# Table of films that contain gallium with minimum direct gap and ionisation energy

I computed minimum direct gap and ionisation energy for 9 films that contain gallium with r2SCAN+rVV10, using VASP. The results are in the table. The structures were relaxed beforehand with r2SCAN.

```
crystal	crystal structure	film	minimum direct gap (eV)	ionisation energy (eV)
Ga2SbAs(11-20)	P3m1	8.3 Å	1.464	5.18
GaAlAs2(11-20)	R3m	6.0 Å	0.713	5.48
Ga3AsN2(110)	Cmc2_1	10.3 Å	1.715	5.66
Ga2AsN(11-20)	R3m	5.4 Å	0.895	5.16
AlGaS3(010)	Cc	12.8 Å	2.538	6.71
GaBN2(11-20)	P3m1	5.7 Å	2.218	5.38
AlGa2As3(11-20)	P3m1	10.0 Å	1.463	5.34
GaIn2Sb3(010)	Imm2	6.8 Å	0.603	4.70
Ga2O3(0001)	R-3c	9.0 Å	3.523	7.06
```

Where the minimum direct gap is larger, the ionisation energy is mostly higher as well. Compare Ga2SbAs(11-20) and GaAlAs2(11-20). The minimum direct gap of Ga2SbAs(11-20) is larger (1.464 eV against 0.713 eV), but its ionisation energy, 5.18 eV, is lower than that of GaAlAs2(11-20), 5.48 eV. The minimum direct gap ranges from 0.603 eV for GaIn2Sb3(010) to 3.523 eV for Ga2O3(0001).